## Calculated values of change in volume per atom and distance to the site's neighbours for point defects in crystals that contain nitrogen

For 10 point defects in crystals that contain nitrogen, the following table gives the change in volume per atom and distance to the site's neighbours. These values come from calculations with MACE-MPA-0, carried out in MACE.

\begin{tabular}{lrrrr}
\hline
crystal & crystal structure & defect & change in volume (\%) & mean distance to neighbours (Å) \\
\hline
ZrHf2TiN4 & Pmmm & Cl-doped, cell of 32 atoms & 2.790 & 2.4363 \\
NbN & NiAs type & 5.56\% Ti & -0.756 & 2.1908 \\
Ti3InN4 & Pm-3m & S-doped, cell of 32 atoms & 3.029 & 2.4190 \\
Sc4AlInN6 & Cm & 12.5\% Cd & 2.013 & 2.3582 \\
ZrTi4N5 & I4/m & P-doped, cell of 30 atoms & 2.944 & 2.3260 \\
GaAlN2 & P3m1 & Ge-doped, cell of 48 atoms & 0.569 & 1.9170 \\
ZrWN2 & P-6m2 & Ta-doped, cell of 32 atoms & -1.072 & 2.1880 \\
ScTi3N4 & Pm-3m & Al-doped, cell of 32 atoms & -0.459 & 2.0944 \\
Sc3InN & Pm-3m & C-doped, cell of 40 atoms & 0.591 & 2.2543 \\
TaVN2 & Cm & 8.33\% C & 0.524 & 2.0805 \\
\hline
\end{tabular}

S-doped Ti3InN4 stands out with a change in volume per atom of 3.029 %, the largest in the table, while the change in volume per atom of Ta-doped ZrWN2, at -1.072 %, is the smallest. The table suggests that the change in volume per atom follows the distance to the site's neighbours in the same direction, so that a larger distance to the site's neighbours generally goes along with a larger change in volume per atom. A counterexample is provided by NbN with 5.56% Ti, whose distance to the site's neighbours of 2.1908 Å is larger than the 1.9170 Å of Ge-doped GaAlN2, while its change in volume per atom (-0.756 %) is nevertheless smaller than the 0.569 % of Ge-doped GaAlN2. A further exception is Ta-doped ZrWN2: its distance to the site's neighbours of 2.1880 Å is larger than the 2.0805 Å of TaVN2 with 8.33% C, yet its change in volume per atom, -1.072 %, is smaller than that of TaVN2 with 8.33% C, 0.524 %.